For 10 crystals of space group P-3m1 that contain lead, density and lattice parameter a were computed using LDA in GPAW 26.7.0, and the results are collected below. Unlike the other columns, the mean atomic mass needs no calculation, only the formula.

```
crystal   mean atomic mass (u)  density (g/cm³)  a (Å)
BaPb2P2                    123              7.0  4.155
SnPb2S3                    105              7.2  4.093
CdPb2Te3                   152              8.4  4.398
SnPb2Se3                   128              8.0  4.233
MgPb2Se3                   113              7.5  4.112
ZnPb2Te3                   144              8.4  4.283
HgPb2Te3                   166              9.2  4.412
CdPb2Se3                   127              8.3  4.160
Pb3SeS2                    127              8.2  4.173
AlCo2Pb2                   112             10.2  3.992
```

Between AlCo2Pb2 (3.992 Å) and HgPb2Te3 (4.412 Å) lies the whole spread of lattice parameter a in this table. A higher mean atomic mass tends to come with a larger lattice parameter a in this set. Not every pair fits. AlCo2Pb2 has 112 u for the mean atomic mass and SnPb2S3 has 105 u, but the lattice parameter a of AlCo2Pb2 (3.992 Å) is smaller than that of SnPb2S3 (4.093 Å). Down one group of the periodic table the lattice parameter a goes up step by step: ZnPb2Te3 4.283 Å, CdPb2Te3 4.398 Å, HgPb2Te3 4.412 Å. Mean lattice parameter a: 4.364 Å for the 3 crystals that contain tellurium, 4.131 Å for all others.